This memo covers 12 crystals of space group R3m. Their Fermi velocities were calculated with VASP 6.6.1 using r2SCAN+rVV10, and the results are tabulated below. Relaxed structures from PBE served as the starting point for these calculations. The mean atomic mass is not a calculated result: it follows directly from the chemical formula.

```
crystal   mean Fermi velocity (×10⁵ m/s)  mean atomic mass (u)
Hg2BiCl                            3.410                161.40
SnPbBiP                            7.421                141.47
Hg2AsF                             4.880                123.78
CuSbTe2                            3.742                110.13
AlInSbAs                           7.848                 84.62
VWAsC                              3.189                 80.43
ZrTaSiC                            4.335                 78.07
AlInSbP                            8.558                 73.63
GdYO2                              1.942                 69.54
TiWCN                              6.531                 64.43
MgRuN2                             1.921                 38.35
VSi2B                              4.951                 29.48
```

At the top of the range for Fermi velocity is AlInSbP, with 8.558 ×10⁵ m/s. At the bottom is MgRuN2, with 1.921 ×10⁵ m/s. Comparing mean atomic mass with Fermi velocity across the table shows no obvious pattern.